Here we compare maximum atomic spin moments for 14 crystals of space group P-6m2. The values come from calculations with LDA, run in SIESTA. Structure relaxation was done separately, with PBE+D3(BJ). The calculations do not give the mean atomic mass. It follows directly from the formula.

```
crystal   mean atomic mass (u)  max. spin moment of an atom (μB)
VW2MoS8                  64.25                              0.00
LiVBrN                   37.95                              0.74
VSnS4                    49.65                              0.00
VW3S8                    71.58                              0.00
VAsSe4                   73.62                              0.82
MoSbF                    78.90                              1.68
TiVMo2S8                 45.60                              0.28
VSbS4                    50.16                              0.58
VSeS                     53.99                              0.51
ReMo3S8                  60.88                              0.00
TaVS4                    60.02                              0.67
TaReS4                   82.57                              0.00
LiVNCl                   26.83                              0.72
TaReW2S8                 82.61                              0.00
```

Of the crystals listed, 10 contain sulfur. On average their maximum atomic spin moment is 0.20 μB, against 0.99 μB for the rest. Knowing the maximum atomic spin moment of a crystal here does not help predict its mean atomic mass.

Whether each crystal can be made is a separate question. Calculations like these leave it open. Some of the crystals exist only on paper.